## Table of densities of states near the Fermi level for crystals that contain scandium

Calculations with PBEsol in SIESTA gave the densities of states near the Fermi level of 20 crystals that contain scandium shown in the table. Crystal structures were relaxed with r2SCAN before these calculations. Mean atomic mass is derived from the formula, not from the calculations.

```
crystal              mean atomic mass (u)  DOS within 0.2 eV of the Fermi level (states/eV per atom)
ScBP2 (P-3m1)                          29                                                      0.272
ScNiO3 (R-3c)                          30                                                      0.351
MgSc (CsCl type)                       35                                                      1.250
Sc3ZrN4 (Pm-3m)                        35                                                      0.143
Ba2ScTiO6 (Fm-3m)                      46                                                      0.654
Sc6Ga2O (Fm-3m)                        47                                                      1.004
ScGaIn2N4 (I-4m2)                      50                                                      0.013
Sc6As2S (C2/m)                         50                                                      1.013
Ba2ScZrO6 (Fm-3m)                      51                                                      0.684
Ba2ScSnO6 (Fm-3m)                      53                                                      0.750
ScNi2 (cubic Laves)                    54                                                      0.732
ScNbSi (Fmmm)                          55                                                      0.583
ScIn3C3 (P-6m2)                        61                                                      0.648
ScTaN2 (P6_3/mmc)                      63                                                      0.021
Sc2AsTe (R-3m)                         73                                                      0.478
ScTaAlAs (Pmmn)                        82                                                      0.408
YScSb (P4/nmm)                         85                                                      0.873
ScTaZnAs (Pmmn)                        92                                                      0.457
ScTaCdAs (Pmmn)                       103                                                      0.618
ScTaSnAs (Pmmn)                       105                                                      0.657
```

There is no evident relation between mean atomic mass and density of states near the Fermi level among these crystals. With mean atomic mass values of 50 u and 51 u, ScGaIn2N4 and Ba2ScZrO6 are close in mean atomic mass. Their density of states near the Fermi level differs clearly: 0.013 states/eV per atom against 0.684 states/eV per atom.

Density of states near the Fermi level ranges from 0.013 states/eV per atom for ScGaIn2N4 to 1.250 states/eV per atom for MgSc. Mean density of states near the Fermi level: 0.059 states/eV per atom for the 3 crystals that contain nitrogen, 0.672 states/eV per atom for the rest.